### Crystals of four elements: mean nearest-neighbour distance, Poisson's ratio, elastic constant C11 and longitudinal speed of sound

The table below lists the mean nearest-neighbour distance, Poisson's ratio, elastic constant C11 and longitudinal speed of sound of 19 crystals of four elements, as calculated with PET-OMat-S in UPET 0.3.1.

| crystal | structure | mean nearest-neighbour distance (Å) | Poisson's ratio | C11 (GPa) | longitudinal speed of sound (km/s) |
|---|---|---|---|---|---|
| CaZnCd2O4 | P3m1 | 2.14 | 0.3969 | 119 | 4.81 |
| Mn3Pd3AsP2 | P-6 | 2.44 | 0.3773 | 145 | 4.06 |
| GaIn4Sb4As | R-3m | 2.94 | 0.3655 | 68 | 3.16 |
| MgCdAsCl | P3m1 | 2.57 | 0.3472 | 48 | 3.49 |
| TiFe2PbO6 | R3 | 2.02 | 0.3356 | 253 | 5.79 |
| Cs2MoBr3Cl3 | R3m | 2.77 | 0.2983 | 15 | 1.95 |
| Mn3Cd2Ni3C2 | P4mm | 2.09 | 0.2940 | 223 | 5.13 |
| MnCoC2O6 | R-3 | 1.47 | 0.2915 | 214 | 6.70 |
| LaEuTi2O6 | P4/mmm | 2.13 | 0.2912 | 318 | 6.65 |
| CaMnBiAs | I4/mmm | 2.87 | 0.2762 | 84 | 3.41 |
| TiVCrN3 | P3m1 | 2.06 | 0.2747 | 422 | 8.46 |
| AlInAsP | P3m1 | 2.46 | 0.2746 | 106 | 5.05 |
| Al2Ga3As4P | R3m | 2.45 | 0.2426 | 126 | 5.29 |
| Li2NiCuO4 | I-4m2 | 1.96 | 0.2374 | 247 | 6.83 |
| HfTi3AlN3 | P-3m1 | 2.22 | 0.2284 | 351 | 7.25 |
| Sr2MnFeO6 | P4/mmm | 2.10 | 0.2184 | 234 | 6.66 |
| AlBAsN | P3m1 | 1.81 | 0.2174 | 303 | 7.99 |
| YV3Mn3Ge6 | P6mm | 2.57 | 0.2097 | 253 | 6.10 |
| TiAlMoC | P-3m1 | 2.28 | 0.2093 | 295 | 7.46 |

TiVCrN3 stands at the upper end of the range, with an elastic constant C11 of 422 GPa, and Cs2MoBr3Cl3 at the lower end, with 15 GPa. Crystals with a higher elastic constant C11 tend, on the whole, to have a higher longitudinal speed of sound as well. One departure concerns TiFe2PbO6 and MnCoC2O6. With an elastic constant C11 of 253 GPa, TiFe2PbO6 exceeds MnCoC2O6 (214 GPa), while its longitudinal speed of sound, at 5.79 km/s, is lower than that of MnCoC2O6, at 6.70 km/s. The comparison of LaEuTi2O6 with Li2NiCuO4 likewise departs from the trend. Here LaEuTi2O6 exhibits the higher elastic constant C11 (318 GPa versus 247 GPa), yet its longitudinal speed of sound of 6.65 km/s is lower than the 6.83 km/s found for Li2NiCuO4. Of the crystals in the table, 3 contain nitrogen. Their mean elastic constant C11 is 359 GPa, while that of the remaining crystals is 172 GPa. It should be borne in mind that such calculations cannot show whether every one of these crystals can be synthesised. Some are known only on paper.